The values of volume per atom, Debye temperature and Poisson's ratio shown here for 13 crystals of space group Cmc2_1 come from MACE-MPA-0 calculations carried out in MACE. The mean atomic mass was worked out from the formula of each crystal, not from the calculations.

\begin{tabular}{lrrrr}
\hline
crystal & volume per atom (Å³) & elastic Debye temperature (K) & mean atomic mass (u) & Poisson's ratio \\
\hline
Ge2N2O & 14.156 & 460.53 & 38 & 0.2427 \\
SiSn2C3 & 14.236 & 488.34 & 50 & 0.2853 \\
Li2SnO3 & 12.437 & 372.35 & 30 & 0.2863 \\
Ba2CaAs2 & 36.733 & 183.20 & 93 & 0.2894 \\
Ca2YInSe5 & 26.614 & 215.16 & 75 & 0.2922 \\
VMo2N3 & 9.650 & 682.76 & 47 & 0.3039 \\
Sc2HfO5 & 13.718 & 497.54 & 44 & 0.3105 \\
Sc2ZrO5 & 13.962 & 561.62 & 33 & 0.3150 \\
MgZnCdTeSe2 & 29.005 & 212.78 & 81 & 0.3204 \\
Na2GeS3 & 25.660 & 250.38 & 36 & 0.3206 \\
Mg3TeSe2 & 29.275 & 235.56 & 60 & 0.3326 \\
Sc2NbO5 & 13.429 & 499.27 & 33 & 0.3438 \\
MgHg2O3 & 16.116 & 214.57 & 79 & 0.3929 \\
\hline
\end{tabular}

The Debye temperature is highest for VMo2N3 and lowest for Ba2CaAs2, at 682.76 K and 183.20 K respectively. On the whole, crystals with a larger volume per atom have a lower Debye temperature, though the trend is not strict.

This does not hold for Sc2ZrO5 and Li2SnO3. The volume per atom of Sc2ZrO5 is larger (13.962 Å³ against 12.437 Å³), but its Debye temperature of 561.62 K is higher than the 372.35 K of Li2SnO3. The mean Debye temperature is 220.97 K for the 3 crystals that contain magnesium and 421.12 K for all the others.